# A table of band gap and effective electron mass for crystals that contain aluminium

Using VASP with rev-vdW-DF2, the band gap and effective electron mass were calculated for 12 crystals that contain aluminium. The table below shows what came out. These calculations did not relax the structures themselves. The structures had already been relaxed with PBE. Calculations like these cannot show whether all of the crystals can be made, and some of them have so far existed only on paper.

| crystal | band gap (eV) | electron mass (mₑ) |
|---|---|---|
| ScAlGa2In2N6 (Cm) | 1.18 | 0.166 |
| ScAl2GaIn2N6 (Cm) | 1.43 | 0.206 |
| YAl2In2N5 (Cm) | 1.15 | 0.223 |
| ScAl3In2N6 (Cm) | 1.67 | 0.242 |
| Y2Sc3AlN6 (Cm) | 0.30 | 0.243 |
| Al5GaN6 (Cm) | 3.60 | 0.286 |
| YAlN2 (C2/m) | 1.94 | 0.321 |
| Al5As4P (R3m) | 1.41 | 0.330 |
| NbAlPb2O6 (I4mm) | 2.58 | 0.609 |
| BaZrAl2O6 (R32) | 3.05 | 0.877 |
| LaYAl2O6 (R32) | 4.51 | 1.296 |
| ZrAl2PbO6 (R32) | 2.25 | 1.964 |

Of all the crystals in the table, LaYAl2O6 has the largest band gap, at 4.51 eV, and Y2Sc3AlN6 has the smallest band gap, at 0.30 eV. The effective electron mass and the band gap tend to go together here. In most cases, a crystal whose effective electron mass is larger also has a band gap that is larger, although there can be exceptions. Y2Sc3AlN6 does not follow this pattern. Its effective electron mass of 0.243 mₑ is larger than the 0.206 mₑ of ScAl2GaIn2N6, yet its band gap, 0.30 eV, is smaller than that of ScAl2GaIn2N6 (1.43 eV).